### A table of work function and surface energy for films that contain tin

The table below lists the work function and surface energy of 10 films that contain tin, all calculated with LDA in Quantum ESPRESSO.

| crystal | crystal structure | film | work function (eV) | surface energy (J/m²) |
|---|---|---|---|---|
| CaSn(010) | Cmcm | 16.9 Å | 2.777 | 0.507 |
| Mg2Sn(10-10) | P-62m | 19.4 Å | 3.844 | 0.632 |
| YSn3(111) | Cu3Au type | 8.0 Å | 4.151 | 0.561 |
| SrAg2Sn2(100) | I4/mmm | 9.2 Å | 4.175 | 0.892 |
| AuSn4(110) | Ccce | 11.4 Å | 4.377 | 0.637 |
| SnPbSb2(11-20) | P-6m2 | 7.7 Å | 4.559 | 0.415 |
| In2CuIrSn2(11-20) | R-3m | 6.7 Å | 4.621 | 0.957 |
| Ni3Sn4(001) | C2/m | 5.0 Å | 4.628 | 1.094 |
| AuSn(11-20) | NiAs type | 6.5 Å | 4.646 | 0.928 |
| Si2Ge2SnC(100) | Imm2 | 7.5 Å | 5.006 | 1.319 |

There is a general tendency for the surface energy to be higher in crystals whose work function is larger, even if not every pair follows it. A case that runs against it is SnPbSb2(11-20), whose work function of 4.559 eV exceeds the 3.844 eV of Mg2Sn(10-10), while its surface energy of 0.415 J/m² is lower than the value for Mg2Sn(10-10), 0.632 J/m². Compare SnPbSb2(11-20) and In2CuIrSn2(11-20). Their work function is almost equal (4.559 eV and 4.621 eV), while the surface energy is 0.415 J/m² for the first and 0.957 J/m² for the second.